Crystals of space group P3m1, transverse speed of sound, elastic constant C13 and Young's modulus

The table below lists transverse speed of sound, elastic constant C13 and Young's modulus for 12 crystals of space group P3m1, all calculated with MACE-MPA-0 in MACE 0.3.16.

<table>
<tr><th>crystal</th><th>transverse speed of sound (km/s)</th><th>C13 (GPa)</th><th>Young's modulus (GPa)</th></tr>
<tr><td>ZrHf2C2N</td><td>4.147</td><td>150.0</td><td>455.5</td></tr>
<tr><td>MgCu3O4</td><td>2.076</td><td>100.2</td><td>61.3</td></tr>
<tr><td>GaIn2As2P</td><td>2.238</td><td>34.3</td><td>65.4</td></tr>
<tr><td>CdCo7O8</td><td>2.747</td><td>114.9</td><td>109.3</td></tr>
<tr><td>AlIn3Sb3N</td><td>0.999</td><td>31.2</td><td>15.4</td></tr>
<tr><td>CoPdPt</td><td>2.392</td><td>131.8</td><td>211.8</td></tr>
<tr><td>ZrHfTiSe6</td><td>2.406</td><td>34.2</td><td>102.8</td></tr>
<tr><td>MgZn4CuO6</td><td>2.628</td><td>95.2</td><td>94.5</td></tr>
<tr><td>MgHgO2</td><td>1.663</td><td>60.5</td><td>54.5</td></tr>
<tr><td>Zn3Te2Se</td><td>2.003</td><td>26.6</td><td>55.3</td></tr>
<tr><td>Al6AsP2N3</td><td>3.796</td><td>82.5</td><td>116.7</td></tr>
<tr><td>TaNbC</td><td>3.036</td><td>166.8</td><td>277.4</td></tr>
</table>

The transverse speed of sound of ZrHf2C2N is highest in the table at 4.147 km/s, while that of AlIn3Sb3N is lowest at 0.999 km/s. On the whole, crystals with a higher Young's modulus also have a higher transverse speed of sound, though not every pair follows this. Compare CoPdPt with CdCo7O8: Young's modulus is 211.8 GPa and 109.3 GPa, transverse speed of sound is 2.392 km/s and 2.747 km/s. So CoPdPt has the higher Young's modulus but the lower transverse speed of sound.